**Crystals that contain germanium and their density, Poisson's ratio, longitudinal speed of sound and Young's modulus**

I ran rigid-ion Morse calculations in LAMMPS for 12 crystals that contain germanium. The table gives their density, Poisson's ratio, longitudinal speed of sound and Young's modulus.

\begin{tabular}{lrrrr}
\hline
crystal & density (g/cm³) & Poisson's ratio & longitudinal speed of sound (km/s) & Young's modulus (GPa) \\
\hline
TiSi2Ge4SnO16 (Pmm2) & 5.56 & 0.283 & 9.0 & 350.04 \\
Ti3GeO8 (C2/m) & 4.67 & 0.257 & 9.5 & 348.77 \\
SiGeSn2O8 (P2\_1) & 6.23 & 0.272 & 8.3 & 338.83 \\
SiGeSn2O8 (Cmmm) & 6.23 & 0.281 & 8.3 & 333.94 \\
GeSn3O8 (C2/m) & 6.83 & 0.267 & 7.6 & 319.22 \\
CaGeO3 (cubic perovskite) & 5.07 & 0.257 & 8.7 & 313.28 \\
Zr3GeO8 (P2/m) & 5.50 & 0.305 & 8.8 & 312.02 \\
SrCaGe2O6 (Pmma) & 5.64 & 0.264 & 8.0 & 293.29 \\
Li8TiGeO8 (Amm2) & 2.81 & 0.333 & 7.6 & 107.74 \\
Mg3ZnGe4O12 (C2) & 4.51 & 0.217 & 5.1 & 104.08 \\
Mg4SiGeO8 (I-4) & 3.22 & 0.366 & 7.0 & 90.68 \\
Zr2GeO6 (C222) & 2.72 & 0.456 & 6.0 & 22.94 \\
\hline
\end{tabular}

The density of GeSn3O8 is the highest here, 6.83 g/cm³. The density of Zr2GeO6 is the lowest, 2.72 g/cm³. Crystals with a higher Young's modulus mostly have a higher density as well. It is a tendency, not a strict rule. Against this, TiSi2Ge4SnO16 has a higher Young's modulus than GeSn3O8 (350.04 GPa against 319.22 GPa). Its density, 5.56 g/cm³, is lower than that of GeSn3O8, 6.83 g/cm³.